Crystals that contain gallium, calculated mean nearest-neighbour distance, band gap and density

The table lists the mean nearest-neighbour distance, band gap and density of 9 crystals that contain gallium, calculated with LDA in GPAW. The mean atomic mass is derived from the formula of each crystal and is not a calculated quantity.

<table>
<tr><th>crystal</th><th>structure</th><th>mean atomic mass (u)</th><th>mean nearest-neighbour distance (Å)</th><th>band gap (eV)</th><th>density (g/cm³)</th></tr>
<tr><td>LiGaO2</td><td>P4/mmm</td><td>27.2</td><td>1.9244</td><td>0.892</td><td>5.47</td></tr>
<tr><td>GaIn5As6</td><td>P-4m2</td><td>91.1</td><td>2.5687</td><td>0.000</td><td>5.73</td></tr>
<tr><td>GaTlAsP</td><td>Pmm2</td><td>95.0</td><td>2.4516</td><td>0.000</td><td>6.52</td></tr>
<tr><td>Nb6AlGa</td><td>Pm-3</td><td>81.8</td><td>2.5944</td><td>0.000</td><td>8.25</td></tr>
<tr><td>GaH2N</td><td>P3m1</td><td>21.4</td><td>1.3182</td><td>3.436</td><td>3.56</td></tr>
<tr><td>GaCuO2</td><td>P6_3/mmc</td><td>41.3</td><td>1.8662</td><td>1.032</td><td>6.36</td></tr>
<tr><td>Al2GaInN4</td><td>Pm</td><td>36.8</td><td>1.9132</td><td>1.847</td><td>5.25</td></tr>
<tr><td>Ti3Ga3In2</td><td>P-6m2</td><td>72.8</td><td>2.7421</td><td>0.000</td><td>7.09</td></tr>
<tr><td>AlGa3AsP3</td><td>Cm</td><td>50.5</td><td>2.3619</td><td>1.344</td><td>4.07</td></tr>
</table>

Across the table, the mean nearest-neighbour distance generally falls as the band gap rises. Al2GaInN4 and GaCuO2 run against this tendency: Al2GaInN4 has the larger band gap (1.847 eV against 1.032 eV), yet its mean nearest-neighbour distance is larger (1.9132 Å against 1.8662 Å). Measured band gaps are usually larger than those obtained with LDA.